Using VASP with PBE, volume per atom and density were calculated for 15 crystals of space group P4/nmm. The table gives the results. The column for mean atomic mass is taken from the formula of each crystal.

| crystal | volume per atom (Å³) | mean atomic mass (u) | density (g/cm³) |
|---|---|---|---|
| BeHF | 7.33 | 9.67 | 2.19 |
| CO2 | 11.20 | 14.67 | 2.17 |
| Be2Se | 13.92 | 32.33 | 3.86 |
| CaBeRh | 19.46 | 50.67 | 4.32 |
| BeSe2 | 26.15 | 55.65 | 3.53 |
| CaSbC | 20.23 | 57.95 | 4.76 |
| GaSb | 25.76 | 95.74 | 6.17 |
| In3SbAs2 | 26.17 | 102.68 | 6.51 |
| IrF | 13.74 | 105.61 | 12.76 |
| LaHfO | 23.59 | 111.13 | 7.82 |
| InPbN | 21.91 | 112.01 | 8.49 |
| Sn | 27.60 | 118.71 | 7.14 |
| Sn3Te2 | 31.22 | 122.27 | 6.50 |
| HfCd2 | 22.27 | 134.44 | 10.02 |
| Ba | 64.13 | 137.33 | 3.56 |

The volume per atom ranges from 7.33 Å³ for BeHF to 64.13 Å³ for Ba. In general, volume per atom and mean atomic mass go up together here, with a few departures. Not every pair fits. BeSe2 has 26.15 Å³ for the volume per atom and IrF has 13.74 Å³, but the mean atomic mass of BeSe2 (55.65 u) is lower than that of IrF (105.61 u). Similar volume per atom, different mean atomic mass: Be2Se has 13.92 Å³ and 32.33 u, IrF has 13.74 Å³ and 105.61 u.